**Calculated values of mean nearest-neighbour distance, surface energy and work function for films that contain tin**

For 18 films that contain tin, we calculated the mean nearest-neighbour distance, surface energy and work function with PBEsol, using VASP. The results are given below.

| crystal | crystal structure | film | mean nearest-neighbour distance (Å) | surface energy (J/m²) | work function (eV) |
|---|---|---|---|---|---|
| LaSn2(100) | Cmmm | 4.5 Å | 3.0850 | 1.0 | 3.3 |
| ZnCo2Sn(110) | P4/mmm | 6.4 Å | 2.4899 | 1.3 | 4.7 |
| VCo2Sn(110) | Heusler | 4.2 Å | 2.3389 | 1.5 | 4.7 |
| AuSn2(001) | I4/mmm | 19.4 Å | 2.9736 | 0.4 | 4.4 |
| TaSnS2(11-20) | P6_3/mmc | 4.9 Å | 2.4883 | 1.2 | 4.5 |
| IrSnO4(110) | I4_1md | 4.6 Å | 1.9585 | 1.6 | 5.9 |
| TiNiSn(110) | half-Heusler | 6.2 Å | 2.4840 | 2.1 | 4.4 |
| CuAg2Sn(010) | P2_1/m | 4.5 Å | 2.7029 | 0.9 | 4.5 |
| IrSn4(001) | Ccce | 6.3 Å | 2.6095 | 1.1 | 4.2 |
| CuAg3Sn2(010) | Immm | 6.3 Å | 2.7246 | 0.8 | 4.4 |
| InAgSn(11-20) | P3m1 | 6.7 Å | 2.7963 | 0.5 | 4.1 |
| RbSn3(0001) | P6_3/mmc | 8.1 Å | 3.1225 | 0.3 | 2.3 |
| CdAuSn8(010) | C222 | 5.9 Å | 2.8231 | 0.5 | 3.9 |
| CuAuSn8(010) | C222 | 17.4 Å | 2.7446 | 0.5 | 4.1 |
| LiCdPtSn(110) | F-43m | 9.2 Å | 2.7542 | 0.8 | 4.1 |
| Ni2AgSn(110) | Heusler | 4.3 Å | 2.5804 | 1.2 | 4.6 |
| Ti3Sn2Sb2(100) | C2/m | 13.1 Å | 2.7551 | 1.6 | 3.9 |
| NbCoSn(110) | half-Heusler | 4.2 Å | 2.3801 | 2.1 | 4.4 |

A higher surface energy is, in most cases, accompanied by a smaller mean nearest-neighbour distance. Compared with CuAuSn8(010), LaSn2(100) has a higher surface energy (1.0 J/m² against 0.5 J/m²) but a larger mean nearest-neighbour distance (3.0850 Å against 2.7446 Å), contrary to the trend. The 3 crystals that contain gold have a mean surface energy of 0.5 J/m², compared with 1.2 J/m² for the others.